Computed band gap and electron affinity for films with (110) faces

The band gap and electron affinity below are computed values. We got them with PBE in GPAW 26.7.0, for 9 films with (110) faces.

| crystal | crystal structure | film | band gap (eV) | electron affinity (eV) |
|---|---|---|---|---|
| PtSnSe4(110) | Imma | 5.4 Å | 0.15 | 5.146 |
| Li3PSe2S2(110) | Fmm2 | 11.6 Å | 2.20 | 3.726 |
| BSb(110) | – | 8 Å, Sb at the surface | 0.24 | 4.548 |
| SrCa2BiP(110) | P4/mmm | 6.1 Å | 0.57 | 3.253 |
| ZnGeAs2(110) | I-42d | 4.1 Å | 1.01 | 4.358 |
| CsI(110) | CsCl type | 9.9 Å | 3.27 | 1.633 |
| CsH(110) | CsCl type | 5.4 Å | 2.11 | 0.730 |
| RbNaHI(110) | P4mm | 6.1 Å | 3.19 | 1.388 |
| InAgS2(110) | I-42d | 8.4 Å | 1.18 | 4.664 |

- Now compare the electron affinity with the band gap. A larger electron affinity mostly comes with a smaller band gap.
- Here's an exception. The electron affinity of CsI(110), 1.633 eV, is larger than the 0.730 eV of CsH(110). Even so, the band gap of CsI(110) is larger: 3.27 eV, where CsH(110) has 2.11 eV.
- Which crystal has the largest band gap? That's CsI(110), at 3.27 eV. The smallest belongs to PtSnSe4(110), at 0.15 eV.